Calculated elastic constant C13 and Poisson's ratio for crystals that contain nitrogen

For 14 crystals that contain nitrogen, LDA calculations in the unnamed plane-wave code yield the elastic constant C13 and Poisson's ratio shown in the table.

```
crystal          C13 (GPa)  Poisson's ratio
Y2ScInN4 (R-3m)        105            0.253
Ta2NbN3 (R32)          168            0.220
GaN (P-6m2)             28            0.300
ScTiN2 (P4/mmm)        123            0.202
HfTiN2 (P4/mmm)        124            0.241
TiInN2 (P4/mmm)        161            0.292
Sc3In2N5 (R-3m)        113            0.255
TiSi5N8 (I-4)          200            0.322
Ta2WN3 (R32)           224            0.257
B2PN (P-6m2)             2            0.286
Ta2VN3 (R32)           170            0.222
HfWN2 (P-6m2)          178            0.236
BN (P-6m2)               0            0.222
ZrTiN2 (P4/mmm)        127            0.246
```

In this set the elastic constant C13 does not follow the Poisson's ratio in any clear way. The 3 crystals that contain tantalum have a mean elastic constant C13 of 187 GPa, the others 106 GPa. At 224 GPa, the elastic constant C13 of Ta2WN3 is the highest in the set. BN has the lowest, 0 GPa.